We use VASP 6.6.1 with PBEsol to calculate the maximum atomic spin moments of 14 crystals of space group R3m that contain oxygen. The table shows the results. The column for mean atomic mass needs no calculation, since the formula alone determines it.

```json
[
  {"crystal": "Li2Mn3FeO8", "max. spin moment of an atom (μB)": 3.52, "mean atomic mass (u)": 26},
  {"crystal": "LiMgMn3ZnO8", "max. spin moment of an atom (μB)": 2.49, "mean atomic mass (u)": 28},
  {"crystal": "LiMn3Zn2O8", "max. spin moment of an atom (μB)": 2.48, "mean atomic mass (u)": 31},
  {"crystal": "AlFeAs2O6", "max. spin moment of an atom (μB)": 3.97, "mean atomic mass (u)": 33},
  {"crystal": "LiFeNi3AgO8", "max. spin moment of an atom (μB)": 1.36, "mean atomic mass (u)": 34},
  {"crystal": "Co2CuO4", "max. spin moment of an atom (μB)": 2.28, "mean atomic mass (u)": 35},
  {"crystal": "MnAsO3", "max. spin moment of an atom (μB)": 3.66, "mean atomic mass (u)": 36},
  {"crystal": "AlInCu3O6", "max. spin moment of an atom (μB)": 0.55, "mean atomic mass (u)": 39},
  {"crystal": "MgCdCu2O4", "max. spin moment of an atom (μB)": 0.23, "mean atomic mass (u)": 41},
  {"crystal": "MnSbO3", "max. spin moment of an atom (μB)": 3.65, "mean atomic mass (u)": 45},
  {"crystal": "LuZnFeO4", "max. spin moment of an atom (μB)": 2.55, "mean atomic mass (u)": 51},
  {"crystal": "CdFeSO", "max. spin moment of an atom (μB)": 3.26, "mean atomic mass (u)": 54},
  {"crystal": "MnBiO3", "max. spin moment of an atom (μB)": 3.63, "mean atomic mass (u)": 62},
  {"crystal": "HfCrNO", "max. spin moment of an atom (μB)": 1.13, "mean atomic mass (u)": 65}
]
```

The maximum atomic spin moment ranges from 0.23 μB for MgCdCu2O4 up to 3.97 μB for AlFeAs2O6. In this table, the mean atomic mass and the maximum atomic spin moment show no clear relation. For the maximum atomic spin moment, we find a mean of 1.02 μB among the 3 crystals that contain copper and a mean of 2.88 μB among the others.